Calculations with PET-OMat-S, carried out in UPET, give the Poisson's ratio, elastic constant C12 and elastic constant C11 of the 12 crystals that contain barium listed below.

```
crystal	Poisson's ratio	C12 (GPa)	C11 (GPa)
Ba2TaFeO6 (P4/mmm)	0.24	91	291.1
BaHfAl2O6 (P4/mmm)	0.25	167	301.9
BaSrZr2O6 (Fm-3m)	0.25	77	296.1
BaAl3Cu (I4mm)	0.25	20	95.1
Ba2NiB6O12 (R-3)	0.26	41	167.6
BaFe2PbO6 (P4/mmm)	0.26	92	184.6
Ba3SrSi8 (R32)	0.29	34	87.3
BaSi2 (P4_332)	0.30	40	71.1
BaSrRu2O6 (Fm-3m)	0.31	110	238.6
BaGa4Cu3 (P4/mmm)	0.33	28	93.0
Ba2CuMoSe6 (I4/m)	0.34	38	113.3
Ba2SbI (P3m1)	0.40	10	27.6
```

Of all the entries, Ba2SbI reaches the highest Poisson's ratio and Ba2TaFeO6 the lowest Poisson's ratio, at 0.40 and 0.24 respectively. On the whole, a higher elastic constant C11 goes with a lower Poisson's ratio in this table. Compared with BaAl3Cu, BaSrRu2O6 has the higher elastic constant C11 (238.6 GPa against 95.1 GPa). Even so, its Poisson's ratio is higher: 0.31 against 0.25.